For 10 crystals of space group P-3m1 that contain palladium, we calculated the c-axis product of resistivity and mean free path, c-axis Drude plasma energy and longitudinal speed of sound with PBEsol in VASP, and the results are listed in the table.

```
crystal,c-axis product of resistivity and mean free path (×10⁻¹⁶ Ω m²),c-axis Drude plasma energy (eV),longitudinal speed of sound (km/s)
CuPdSn2,12.6,6.26,4.1
PdPtTe4,14.6,4.93,3.5
Zn2Cu3Pd,9.3,6.85,4.5
In3Pd2,19.0,4.78,4.2
Ni2Pd,5.5,6.09,5.7
NiPd,6.7,5.53,5.2
InAuPd2,14.2,5.79,3.8
Pd3Si2,8.6,6.57,5.1
PdPtSn2,18.2,5.26,4.1
NiPdSn2,17.6,4.76,4.5
```

Of all the crystals listed, Ni2Pd has the highest longitudinal speed of sound (5.7 km/s) and PdPtTe4 the lowest (3.5 km/s). A higher longitudinal speed of sound usually goes with a smaller c-axis product of resistivity and mean free path in this table. This is a tendency, and it has exceptions. A counterexample is In3Pd2, which has a higher longitudinal speed of sound than PdPtTe4 (4.2 km/s against 3.5 km/s) and still a c-axis product of resistivity and mean free path that is larger (19.0 ×10⁻¹⁶ Ω m² against 14.6 ×10⁻¹⁶ Ω m²). Among the crystals that contain nickel, of which there are 3, the longitudinal speed of sound averages 5.1 km/s. The rest of the table averages 4.2 km/s.